# Films that contain gallium and their band gap, surface energy and density of states near the Fermi level

This table covers band gap, surface energy and density of states near the Fermi level for 12 films that contain gallium. The numbers come from calculations. They were run in Quantum ESPRESSO with PBEsol.

```json
[
  {"crystal": "Ga2InTl3C3(10-10)", "crystal structure": "P-62m", "film": "10.7 Å", "band gap (eV)": 0.000, "surface energy (J/m²)": 1.045, "DOS within 0.2 eV of the Fermi level (states/eV per atom)": 0.20},
  {"crystal": "Li3GaIn(11-20)", "crystal structure": "R3m", "film": "9.0 Å", "band gap (eV)": 0.000, "surface energy (J/m²)": 0.776, "DOS within 0.2 eV of the Fermi level (states/eV per atom)": 0.31},
  {"crystal": "AlGa2Sb2As(100)", "crystal structure": "I-4m2", "film": "10.7 Å", "band gap (eV)": 0.000, "surface energy (J/m²)": 0.403, "DOS within 0.2 eV of the Fermi level (states/eV per atom)": 0.39},
  {"crystal": "GaInSe2(110)", "crystal structure": "P4/mmm", "film": "8.5 Å", "band gap (eV)": 0.000, "surface energy (J/m²)": 0.332, "DOS within 0.2 eV of the Fermi level (states/eV per atom)": 0.42},
  {"crystal": "GaIn(110)", "crystal structure": "CsCl type", "film": "7.5 Å", "band gap (eV)": 0.000, "surface energy (J/m²)": 0.447, "DOS within 0.2 eV of the Fermi level (states/eV per atom)": 0.47},
  {"crystal": "GaP(001)", "crystal structure": "rock salt", "film": "7.6 Å", "band gap (eV)": 0.000, "surface energy (J/m²)": 0.586, "DOS within 0.2 eV of the Fermi level (states/eV per atom)": 0.54},
  {"crystal": "Ta2GaC(11-20)", "crystal structure": "P6_3/mmc", "film": "7.7 Å", "band gap (eV)": 0.000, "surface energy (J/m²)": 2.937, "DOS within 0.2 eV of the Fermi level (states/eV per atom)": 0.62},
  {"crystal": "GaNi2Sb(100)", "crystal structure": "Pmn2_1", "film": "5.4 Å", "band gap (eV)": 0.000, "surface energy (J/m²)": 1.403, "DOS within 0.2 eV of the Fermi level (states/eV per atom)": 0.66},
  {"crystal": "ScGa4Mo2(101)", "crystal structure": "I4/mmm", "film": "4.1 Å", "band gap (eV)": 0.000, "surface energy (J/m²)": 1.461, "DOS within 0.2 eV of the Fermi level (states/eV per atom)": 0.68},
  {"crystal": "V2Ga5(100)", "crystal structure": "P4/mbm", "film": "8.9 Å", "band gap (eV)": 0.000, "surface energy (J/m²)": 1.776, "DOS within 0.2 eV of the Fermi level (states/eV per atom)": 0.83},
  {"crystal": "Zr3Ga2(100)", "crystal structure": "P4/mbm", "film": "7.3 Å", "band gap (eV)": 0.000, "surface energy (J/m²)": 2.201, "DOS within 0.2 eV of the Fermi level (states/eV per atom)": 1.42},
  {"crystal": "GaRu3(100)", "crystal structure": "I4/mmm", "film": "7.4 Å", "band gap (eV)": 0.000, "surface energy (J/m²)": 2.691, "DOS within 0.2 eV of the Fermi level (states/eV per atom)": 1.42}
]
```

Among these crystals, Ta2GaC(11-20) has the highest surface energy. GaInSe2(110) has the lowest one. The surface energy and the density of states near the Fermi level tend to rise together. A higher surface energy usually comes with a higher density of states near the Fermi level. Some crystals may not follow. Ga2InTl3C3(10-10) and GaInSe2(110) break this trend. Ga2InTl3C3(10-10) has the higher surface energy of the two, 1.045 J/m² against 0.332 J/m². Yet its density of states near the Fermi level is lower: 0.20 states/eV per atom against 0.42 states/eV per atom. Ta2GaC(11-20) and V2Ga5(100) likewise go against the tendency. The surface energy of Ta2GaC(11-20) is 2.937 J/m², and that of V2Ga5(100) is 1.776 J/m². The higher surface energy belongs to Ta2GaC(11-20). Even so, Ta2GaC(11-20) has the lower density of states near the Fermi level. Its value is 0.62 states/eV per atom, compared with 0.83 states/eV per atom for V2Ga5(100). Averages help here. The 4 crystals that contain indium reach a mean surface energy of 0.650 J/m². The rest give a mean of 1.682 J/m².